Minimum direct gap, electron affinity and ionisation energy for a set of films with (11-20) faces

Listed are 9 films with (11-20) faces and their minimum direct gap, electron affinity and ionisation energy. The calculations used SCAN and were carried out in VASP 6.6.1. The crystal structures were relaxed beforehand with PBEsol.

| crystal | crystal structure | film | minimum direct gap (eV) | electron affinity (eV) | ionisation energy (eV) |
|---|---|---|---|---|---|
| Al2SbAs(11-20) | R3m | 6.3 Å | 0.2 | 5.10 | 5.25 |
| AlGa3AsP3(11-20) | R3m | 3.9 Å | 2.3 | 3.74 | 5.81 |
| Cd5Se2S3(11-20) | R3m | 4.2 Å | 2.4 | 3.73 | 6.09 |
| AlGaInSb3(11-20) | P3m1 | 4.4 Å | 1.4 | 3.81 | 5.06 |
| BeO(11-20) | wurtzite | 13.5 Å | 6.8 | 0.91 | 7.74 |
| Pb2SeS(11-20) | P3m1 | 5.0 Å | 1.9 | 2.76 | 4.65 |
| LiInAsCl(11-20) | R3m | 6.3 Å | 1.3 | 3.95 | 5.25 |
| In2SbAs(11-20) | P3m1 | 8.9 Å | 1.1 | 3.89 | 5.04 |
| AlGaIn2N4(11-20) | R3m | 8.3 Å | 0.9 | 4.50 | 5.37 |

Where the electron affinity is larger, the minimum direct gap is mostly smaller. Compare AlGa3AsP3(11-20) with Pb2SeS(11-20). With 3.74 eV against 2.76 eV, AlGa3AsP3(11-20) has the larger electron affinity. Its minimum direct gap, however, is larger, at 2.3 eV against 1.9 eV. The 4 crystals that contain aluminium have a mean electron affinity of 4.29 eV. For the others, the mean is 3.05 eV. At one end of the electron affinity column stands Al2SbAs(11-20) with 5.10 eV. At the other end stands BeO(11-20) with 0.91 eV.